**Formation energy, maximum zone-centre phonon frequency without LO shift and density of crystals of space group P6/mmm**

Each row gives formation energy, maximum zone-centre phonon frequency without LO shift and density for one of 11 crystals of space group P6/mmm. The numbers were calculated with PET-OMAD-S, using UPET.

| crystal | formation energy (eV/atom) | max. phonon at Γ, no LO shift (cm⁻¹) | density (g/cm³) |
|---|---|---|---|
| BaSrCd10 | -0.250 | 175.9 | 7.553 |
| LaAg3Si2 | -0.202 | 287.7 | 7.577 |
| NbP2 | -0.002 | 305.7 | 5.968 |
| SrSi2 | -0.405 | 416.5 | 3.603 |
| LuYIr6B4 | -0.658 | 736.8 | 15.383 |
| NbB2 | -0.784 | 763.6 | 6.958 |
| TaB2 | -0.719 | 777.3 | 12.410 |
| ZnBe5 | 0.102 | 846.8 | 3.321 |
| VB2 | -0.796 | 931.7 | 5.242 |
| LaH2Cl | -1.039 | 1044.6 | 3.651 |
| LuH2Cl | -0.963 | 1317.5 | 5.969 |

Crystals with a higher maximum zone-centre phonon frequency without LO shift mostly have a lower formation energy. Compare ZnBe5 (maximum zone-centre phonon frequency without LO shift 846.8 cm⁻¹, formation energy 0.102 eV/atom) with SrSi2 (maximum zone-centre phonon frequency without LO shift 416.5 cm⁻¹, formation energy -0.405 eV/atom). Here the crystal with the higher maximum zone-centre phonon frequency without LO shift has the higher formation energy. The maximum zone-centre phonon frequency without LO shift goes up and down along VB2 931.7 cm⁻¹, NbB2 763.6 cm⁻¹, TaB2 777.3 cm⁻¹. The highest maximum zone-centre phonon frequency without LO shift in the table belongs to LuH2Cl, at 1317.5 cm⁻¹. The lowest belongs to BaSrCd10, at 175.9 cm⁻¹.